Calculations with PBE in VASP 6.6.1 were carried out for 7 niobium-doped crystals, and the resulting substitution energy, change in volume per atom and distance to the site's neighbours are collected in the table.

```
crystal  crystal structure                      defect  substitution energy (eV)  change in volume (%)  mean distance to neighbours (Å)
Ir3RuO8               Cmmm  Nb-doped, cell of 24 atoms                    -5.425                   1.5                             1.99
Zr3HfO8               Amm2  Nb-doped, cell of 24 atoms                     3.283                  -0.8                             2.01
TiTaC2              P4/mmm  Nb-doped, cell of 32 atoms                     0.174                   0.0                             2.21
ZrHf3C4               R-3m  Nb-doped, cell of 32 atoms                     0.576                  -0.8                             2.29
MoSi2               P6_222  Nb-doped, cell of 27 atoms                    -0.243                   0.9                             2.65
TiAu                P4/nmm  Nb-doped, cell of 32 atoms                     0.568                   0.3                             3.01
Ta3Sn                Pm-3n  Nb-doped, cell of 32 atoms                    -0.204                   0.0                             3.09
```

Where a crystal has a larger change in volume per atom than another, its substitution energy is in most cases lower. A counterexample is given by Nb-doped TiAu and Nb-doped Ta3Sn. Although Nb-doped TiAu has the larger change in volume per atom (0.3 % against 0.0 %), a higher substitution energy is obtained for it (0.568 eV against -0.204 eV). The highest substitution energy in the table is found for Nb-doped Zr3HfO8 (3.283 eV), and the lowest substitution energy for Nb-doped Ir3RuO8 (-5.425 eV). The defects are neutral, and their energies refer to atoms exchanged with the pure elements.